### Comparing band gaps among crystals of space group Imm2

Here we look at 11 crystals of space group Imm2. Their band gaps, as listed below, are results of calculations with r2SCAN, performed in VASP. It should be mentioned that the crystal structures were taken from an earlier relaxation with PBE+D3(BJ). The column of mean atomic masses requires no calculation of this kind, since it is determined by the formula alone.

<table>
<tr><th>crystal</th><th>mean atomic mass (u)</th><th>band gap (eV)</th></tr>
<tr><td>AlB7N8</td><td>13.4</td><td>3.408</td></tr>
<tr><td>Al3B5N8</td><td>15.4</td><td>2.051</td></tr>
<tr><td>Cd3Pb5O8</td><td>93.8</td><td>1.629</td></tr>
<tr><td>W3MoS8</td><td>75.3</td><td>0.949</td></tr>
<tr><td>W3MoSe8</td><td>106.6</td><td>0.944</td></tr>
<tr><td>WMo3S8</td><td>60.7</td><td>0.899</td></tr>
<tr><td>MoSeS</td><td>69.0</td><td>0.828</td></tr>
<tr><td>ReMo3S8</td><td>60.9</td><td>0.000</td></tr>
<tr><td>NbW3Se8</td><td>106.3</td><td>0.000</td></tr>
<tr><td>P2CO5</td><td>19.2</td><td>0.000</td></tr>
<tr><td>TaNbMo2S8</td><td>60.2</td><td>0.000</td></tr>
</table>

We find no clear connection between band gap and mean atomic mass among these crystals.